### Table of elastic constant C13 and estimated Vickers hardness for crystals that contain antimony

Elastic constant C13 and estimated Vickers hardness of 8 crystals that contain antimony, from MACE-MPA-0 calculations in MACE 0.3.16. Mean atomic mass follows from the formula, not from the calculations.

<table>
<tr><th>crystal</th><th>structure</th><th>mean atomic mass (u)</th><th>C13 (GPa)</th><th>estimated Vickers hardness (GPa)</th></tr>
<tr><td>AlGa2InSb4</td><td>R3m</td><td>96.04</td><td>26.18</td><td>3.5</td></tr>
<tr><td>In3SbP2</td><td>I-4m2</td><td>88.03</td><td>45.86</td><td>3.4</td></tr>
<tr><td>Al4GaSb2As3</td><td>I-4m2</td><td>64.59</td><td>54.46</td><td>4.4</td></tr>
<tr><td>InBSb2</td><td>R3m</td><td>92.29</td><td>56.77</td><td>2.2</td></tr>
<tr><td>GaIn3Sb2As2</td><td>P3m1</td><td>100.94</td><td>25.43</td><td>3.0</td></tr>
<tr><td>Ga2InB2Sb5</td><td>R3m</td><td>88.47</td><td>41.15</td><td>3.4</td></tr>
<tr><td>GaIn6Sb7</td><td>R3</td><td>115.07</td><td>23.95</td><td>2.8</td></tr>
<tr><td>Ga2In3Sb5</td><td>R3m</td><td>109.27</td><td>24.88</td><td>3.0</td></tr>
</table>

Of all entries, InBSb2 has the highest elastic constant C13 and GaIn6Sb7 the lowest elastic constant C13, with 56.77 GPa and 23.95 GPa. Crystals with a higher mean atomic mass mostly have a lower elastic constant C13. InBSb2 and In3SbP2 go against this. InBSb2 has the higher mean atomic mass (92.29 u against 88.03 u) but a higher elastic constant C13 (56.77 GPa against 45.86 GPa).